Crystals of space group Imm2: Debye temperature, volume per atom and density

This table holds calculated Debye temperature, volume per atom and density for 18 crystals of space group Imm2. The calculations used PET-OMat-S+D3(BJ) as implemented in UPET.

| crystal | elastic Debye temperature (K) | volume per atom (Å³) | density (g/cm³) |
|---|---|---|---|
| In2B3PN4 | 609.2 | 10.4 | 5.590 |
| Ge3Sn3N8 | 598.8 | 11.7 | 6.949 |
| YScInN3 | 572.6 | 12.8 | 6.285 |
| AlGa4In2N7 | 541.9 | 12.4 | 6.036 |
| CuSi2P3 | 503.8 | 17.5 | 3.365 |
| Al5AsP4 | 494.2 | 20.7 | 2.674 |
| AgSi2P3 | 401.3 | 19.0 | 3.742 |
| AlGa4In2P7 | 380.2 | 21.6 | 4.127 |
| Al2InAsP2 | 374.8 | 22.6 | 3.740 |
| Hf3Si3N8 | 372.7 | 11.3 | 7.691 |
| AuSi2P3 | 372.2 | 18.8 | 5.089 |
| AlGa4In2As7 | 290.2 | 24.4 | 5.143 |
| Al2In5As6P | 270.1 | 26.3 | 4.990 |
| Lu3NiPt2Bi3 | 232.8 | 22.9 | 12.906 |
| AlGa4In2Sb7 | 230.4 | 30.6 | 5.388 |
| CsInP2S6 | 180.4 | 26.6 | 3.137 |
| Cd4HgSe5 | 164.8 | 28.9 | 6.012 |
| Cd2HgTe2S | 148.2 | 31.5 | 6.259 |

For In2B3PN4 the Debye temperature is 609.2 K, the highest Debye temperature listed. For Cd2HgTe2S it is 148.2 K, the lowest Debye temperature listed. Where the volume per atom is larger, the Debye temperature is usually lower. CuSi2P3 has a larger volume per atom than Hf3Si3N8 (17.5 Å³ against 11.3 Å³). Its Debye temperature is nevertheless higher: 503.8 K against 372.7 K. Likewise, AlGa4In2P7 has a larger volume per atom than AuSi2P3 (21.6 Å³, 18.8 Å³), and still its Debye temperature of 380.2 K is higher than the 372.2 K found for AuSi2P3. The mean Debye temperature is 539.0 K among the 5 crystals that contain nitrogen and 311.0 K among the others. The results do not establish that every crystal can be made. Some of them exist only on paper.